Zinc-doped crystals and their substitution energy and distance to the site's neighbours

We look at the substitution energy and distance to the site's neighbours of 8 zinc-doped crystals. The numbers are calculated, not measured. The method is PET-OMat-S, and the program is UPET.

```
crystal      crystal structure                      defect  substitution energy (eV)  mean distance to neighbours (Å)
NbAlO4                    Pbcn  Zn-doped, cell of 48 atoms                       5.5                           2.0744
LiHS                      Ama2  Zn-doped, cell of 48 atoms                       1.7                           2.3766
AlGaAg2Se4                 I-4  Zn-doped, cell of 32 atoms                       0.9                           2.4697
Co3W                  P6_3/mmc  Zn-doped, cell of 24 atoms                       0.9                           2.5778
Nb6AlGa                   Pm-3  Zn-doped, cell of 32 atoms                       0.8                           2.9108
CaCdAu2                Heusler  Zn-doped, cell of 32 atoms                       0.8                           3.0709
Al3Ga2InAs6                 Pm  Zn-doped, cell of 24 atoms                       0.5                           2.4853
FeAuPd6                 P4/mmm  Zn-doped, cell of 32 atoms                      −1.0                           2.7875
```

- The range of the substitution energy runs from −1.0 eV for Zn-doped FeAuPd6 to 5.5 eV for Zn-doped NbAlO4.
- Crystals with a larger distance to the site's neighbours mostly have a lower substitution energy. This is a tendency, not a strict rule.
- Compare Zn-doped CaCdAu2 with Zn-doped FeAuPd6. The distance to the site's neighbours of Zn-doped CaCdAu2 is larger, 3.0709 Å against 2.7875 Å. But the substitution energy of Zn-doped CaCdAu2 is higher, 0.8 eV against −1.0 eV.

We treat only neutral defects. The energies assume atoms come from or go to the pure elements.